Listed here are 20 crystals that contain germanium with their minimum direct gaps, as calculated with HSEsol in VASP 6.6.1. The structures used here had been relaxed beforehand with PBEsol, not with the method of the calculations themselves. Of the quantities listed, only the mean atomic mass is not a calculated value, because it is given by the formula. These calculations say nothing about whether each crystal can be made. Some of them exist only on paper.

```
crystal    structure  mean atomic mass (u)  minimum direct gap (eV)
Si3GeC4           Cm                    26                      3.7
SiGeO4       P-42_1m                    27                      5.0
SiGeO4          Cmmm                    27                      5.1
Sc2SiGeO7         Cm                    28                      6.6
TiGeO4         I-4m2                    31                      4.2
Mg2ZrGeO6       Pmm2                    31                      4.3
Ga2SiGeO7         Cm                    32                      4.6
Si9Ge          I-4m2                    33                      1.0
BaGeP2O8        C2/m                    33                      6.5
Si5Ge           Imm2                    36                      1.6
Li2ZnGe        F-43m                    38                      1.4
ZnGeN2          P3m1                    42                      0.5
ZnGeO2        Pmc2_1                    43                      3.0
GeS2           I-42d                    46                      3.7
TiGeSeO2        Pmm2                    46                      0.8
GeSn3O8          R-3                    46                      2.5
Si3Ge4Sn       P-4m2                    62                      0.8
Ru4Si3Ge          R3                    70                      0.8
GeTe             R3m                   100                      0.7
CsGeI3           R3m                   117                      0.7
```

The minimum direct gap ranges from 0.5 eV for ZnGeN2 to 6.6 eV for Sc2SiGeO7. Where one crystal has a larger minimum direct gap than another, its mean atomic mass is usually lower. The mean atomic mass of BaGeP2O8 is higher than that of Si3GeC4 (33 u against 26 u), even though BaGeP2O8 has the larger minimum direct gap (6.5 eV against 3.7 eV). The 10 crystals that contain oxygen have a mean minimum direct gap of 4.3 eV. The others average 1.5 eV.